Using the unnamed code with HSEsol, the band gaps were calculated for 10 crystals that contain oxygen, and the table below gives the values. Prior to the calculations reported here, each structure was relaxed with PBE. As for the mean atomic mass, it follows from the formula rather than from the calculations.

```json
[
  {"crystal": "RuBiO3", "structure": "R3c", "band gap (eV)": 0.000, "mean atomic mass (u)": 72},
  {"crystal": "Nd2FeO4", "structure": "I4/mmm", "band gap (eV)": 0.000, "mean atomic mass (u)": 58},
  {"crystal": "TaPO4", "structure": "Cmcm", "band gap (eV)": 0.000, "mean atomic mass (u)": 46},
  {"crystal": "Cr2NiO3", "structure": "P-3m1", "band gap (eV)": 0.000, "mean atomic mass (u)": 35},
  {"crystal": "LaHf2CuO6", "structure": "P4/mmm", "band gap (eV)": 2.624, "mean atomic mass (u)": 66},
  {"crystal": "HfTiGe2O8", "structure": "Immm", "band gap (eV)": 2.981, "mean atomic mass (u)": 42},
  {"crystal": "CaTiO3", "structure": "cubic perovskite", "band gap (eV)": 3.282, "mean atomic mass (u)": 27},
  {"crystal": "Li2SnO3", "structure": "C2/c", "band gap (eV)": 4.032, "mean atomic mass (u)": 30},
  {"crystal": "ZrHf3O8", "structure": "P4/mmm", "band gap (eV)": 4.985, "mean atomic mass (u)": 63},
  {"crystal": "ZrHfO4", "structure": "Pc", "band gap (eV)": 5.305, "mean atomic mass (u)": 56}
]
```

Judging from these values, band gap and mean atomic mass are not related in any evident manner. A mean band gap of 3.974 eV is found for the 4 crystals that contain hafnium, compared with 1.219 eV for the others.